# Calculated work function and density of states near the Fermi level of films with (010) faces

The following table contains 7 films with (010) faces. For each, the work function and density of states near the Fermi level were computed with PBEsol in SIESTA.

| crystal | crystal structure | film | work function (eV) | DOS within 0.2 eV of the Fermi level (states/eV per atom) |
|---|---|---|---|---|
| TiPdSi2(010) | Pmc2_1 | 9.5 Å | 4.60 | 0.56 |
| Sc4Hf2Pt9Si6(010) | – | 13 Å, Hf at the surface | 4.00 | 0.38 |
| Al2RuN3(010) | Pmmn | 4.2 Å | 3.96 | 0.42 |
| TiSi(010) | Pnma | 5.4 Å | 3.92 | 0.61 |
| HfPtSi2(010) | Pmn2_1 | 11.4 Å | 3.64 | 0.36 |
| Y2Al3SiSn(010) | Cm | 6.2 Å | 3.60 | 0.62 |
| Ba2CuO3(010) | Immm | 6.2 Å | 2.67 | 0.40 |

Of the crystals in the table, TiPdSi2(010) has the largest work function at 4.60 eV, and Ba2CuO3(010) the smallest at 2.67 eV. No clear relation between the density of states near the Fermi level and the work function can be seen in this table.